Results for crystals of space group P4/nmm: product of resistivity and mean free path and lattice parameter a

All values in the table come from r2SCAN calculations in the unnamed plane-wave code, and they cover the product of resistivity and mean free path and lattice parameter a of 8 crystals of space group P4/nmm.

| crystal | resistivity × mean free path (×10⁻¹⁶ Ω m²) | a (Å) |
|---|---|---|
| TaRh | 8.388 | 3.2598 |
| AuRh | 9.389 | 2.7883 |
| TiVC | 9.507 | 3.0769 |
| TaNi | 10.626 | 3.1392 |
| TiVN | 11.064 | 3.0382 |
| TaPd | 12.108 | 3.2876 |
| TaPt | 12.385 | 3.3438 |
| TiVAs | 19.828 | 3.4656 |

In terms of product of resistivity and mean free path, the range runs from 8.388 ×10⁻¹⁶ Ω m² for TaRh up to 19.828 ×10⁻¹⁶ Ω m² for TiVAs. Crystals with a larger product of resistivity and mean free path mostly have a larger lattice parameter a as well, though not in every case. TiVN and TaRh go the other way. The product of resistivity and mean free path is 11.064 ×10⁻¹⁶ Ω m² for TiVN and 8.388 ×10⁻¹⁶ Ω m² for TaRh, so larger for TiVN, but the lattice parameter a of TiVN is smaller, 3.0382 Å against 3.2598 Å.